# Films with (100) faces, with computed minimum direct gap, surface energy, ionisation energy and mean nearest-neighbour distance

Calculations with r2SCAN in VASP 6.6.1 were carried out for 10 films with (100) faces, and the resulting minimum direct gap, surface energy, ionisation energy and mean nearest-neighbour distance are tabulated below.

| crystal | crystal structure | film | minimum direct gap (eV) | surface energy (J/m²) | ionisation energy (eV) | mean nearest-neighbour distance (Å) |
|---|---|---|---|---|---|---|
| SiGeO4(100) | Cmmm | 9.1 Å | 3.32 | 1.483 | 8.177 | 1.7660 |
| GeO2(100) | rutile | 11.1 Å | 2.80 | 1.227 | 8.805 | 1.8546 |
| SnO2(100) | rutile | 7.3 Å | 2.32 | 1.475 | 8.306 | 2.0246 |
| CdHgS2(100) | Pmn2_1 | 4.2 Å | 2.21 | 0.270 | 6.138 | 2.4607 |
| AlGa2SbAs2(100) | I-4m2 | 6.2 Å | 0.83 | 0.724 | 4.994 | 2.4877 |
| K2S3(100) | Cmc2_1 | 7.2 Å | 2.03 | 0.285 | 4.832 | 2.4925 |
| Cd5Se2S3(100) | I-4m2 | 4.2 Å | 2.28 | 0.352 | 6.001 | 2.5020 |
| AlIn2As3(100) | I-4m2 | 10.5 Å | 1.26 | 0.661 | 5.197 | 2.5403 |
| Cs2S3(100) | Cmc2_1 | 11.4 Å | 1.80 | 0.200 | 4.288 | 2.6233 |
| GaTlTe2(100) | I4/mcm | 8.4 Å | 1.21 | 0.183 | 5.651 | 2.8448 |

The ionisation energy and the minimum direct gap are seen to rise together in most cases, so that crystals with a higher ionisation energy tend to show a larger minimum direct gap. The trend does not hold for GaTlTe2(100) and K2S3(100): although GaTlTe2(100) has the higher ionisation energy of the two (5.651 eV against 4.832 eV), its minimum direct gap of 1.21 eV is smaller than the 2.03 eV of K2S3(100). At one end of the range lies GeO2(100), whose ionisation energy of 8.805 eV is the highest in the table. At the other end lies Cs2S3(100), with 4.288 eV.